### A table of minimum direct gap, volume per atom and maximum zone-centre phonon frequency without LO shift for crystals of three elements

Calculated values of minimum direct gap, volume per atom and maximum zone-centre phonon frequency without LO shift for 8 crystals of three elements are collected in the table. All calculations used PBE and were run in VASP 6.6.1.

```
crystal         structure  minimum direct gap (eV)  volume per atom (Å³)  max. phonon at Γ, no LO shift (cm⁻¹)
CsSnBr3  cubic perovskite                      0.7                40.930                                 37.69
SiPbC2              P-4m2                      1.0                14.091                                652.26
CsKAu2             P4/mmm                      1.4                36.634                                115.22
Ca4P2O             I4/mmm                      1.5                21.958                                442.43
CsPbI3   cubic perovskite                      1.5                52.616                                 58.93
InBO3                Pmmn                      1.8                11.505                               1499.02
CsGeCl3               R3m                      2.1                33.631                                226.17
Rb2IBr             P4/mmm                      3.4                41.099                                 87.13
```

Crystals with a larger volume per atom tend to have a lower maximum zone-centre phonon frequency without LO shift. The trend does not hold for CsPbI3 relative to CsSnBr3. The volume per atom is larger for CsPbI3 (52.616 Å³) than for CsSnBr3 (40.930 Å³), while the maximum zone-centre phonon frequency without LO shift is higher for CsPbI3 (58.93 cm⁻¹) than for CsSnBr3 (37.69 cm⁻¹). Of the crystals listed, 4 contain caesium. Their maximum zone-centre phonon frequency without LO shift averages 109.50 cm⁻¹, that of the others 670.21 cm⁻¹. The maximum zone-centre phonon frequency without LO shift ranges from 37.69 cm⁻¹ for CsSnBr3 to 1499.02 cm⁻¹ for InBO3.